### The lattice parameter a and bulk modulus of crystals of space group R-3

The table covers 13 crystals of space group R-3. For each one it lists the lattice parameter a and bulk modulus, as calculated in the unnamed code with rVV10.

```json
[
  {"crystal": "SiBiTe3", "a (Å)": 7.4359, "bulk modulus (GPa)": 26.2},
  {"crystal": "SiSbTe3", "a (Å)": 7.3450, "bulk modulus (GPa)": 26.8},
  {"crystal": "InGeTe3", "a (Å)": 7.2950, "bulk modulus (GPa)": 27.3},
  {"crystal": "ZnSiSe3", "a (Å)": 6.4204, "bulk modulus (GPa)": 42.6},
  {"crystal": "Na2ReCl6", "a (Å)": 6.6940, "bulk modulus (GPa)": 19.1},
  {"crystal": "Li2ReCl6", "a (Å)": 6.2416, "bulk modulus (GPa)": 25.0},
  {"crystal": "Cu2GeCl6", "a (Å)": 6.2662, "bulk modulus (GPa)": 21.7},
  {"crystal": "CdAsSe3", "a (Å)": 6.7358, "bulk modulus (GPa)": 30.8},
  {"crystal": "MgAsSe3", "a (Å)": 6.5966, "bulk modulus (GPa)": 28.9},
  {"crystal": "Cu2SnCl6", "a (Å)": 6.3956, "bulk modulus (GPa)": 20.6},
  {"crystal": "CdPSe3", "a (Å)": 6.6361, "bulk modulus (GPa)": 30.4},
  {"crystal": "NiPt2Se6", "a (Å)": 6.5209, "bulk modulus (GPa)": 58.9},
  {"crystal": "MnGeTe3", "a (Å)": 6.9963, "bulk modulus (GPa)": 32.0}
]
```

The lattice parameter a and the bulk modulus of these crystals do not follow each other in any clear way.